Calculated mean nearest-neighbour distance, minimum optical phonon frequency, elastic constant C12 and Poisson's ratio of crystals that contain copper

We calculate the mean nearest-neighbour distance, minimum optical phonon frequency, elastic constant C12 and Poisson's ratio of 8 crystals that contain copper with EAM, using LAMMPS, and collect the results in the table below.

```
crystal   structure  mean nearest-neighbour distance (Å)  min. optical phonon at Γ (cm⁻¹)  C12 (GPa)  Poisson's ratio
Ni3Cu    Cu3Au type                               2.5057                              203      136.6           0.2904
CuPtMo6        Pm-3                               2.5673                              105      134.4           0.3065
Co2NiCu      I4/mmm                               2.5131                              199      146.0           0.3206
TiAl2Cu         R3m                               2.7444                               86       68.1           0.3334
Co5Cu3        P-6m2                               2.5106                               45      134.4           0.3339
FeCo2Cu      P4/mmm                               2.5268                              190      131.7           0.3382
FeCu3        P4/mmm                               2.5497                              118       62.8           0.3603
Cu4Ag5       I4/mmm                               2.6704                               70       70.2           0.3644
```

The table shows a tendency for the elastic constant C12 to decrease as the Poisson's ratio increases. A comparison of FeCo2Cu and TiAl2Cu runs against this tendency. FeCo2Cu has the higher Poisson's ratio of the two (0.3382 against 0.3334), while its elastic constant C12 (131.7 GPa) is higher than that of TiAl2Cu (68.1 GPa).

Cu4Ag5 has the highest Poisson's ratio in the table (0.3644), and Ni3Cu has the lowest Poisson's ratio (0.2904). The Poisson's ratio barely separates TiAl2Cu (0.3334) from Co5Cu3 (0.3339), while the elastic constant C12 does: 68.1 GPa against 134.4 GPa.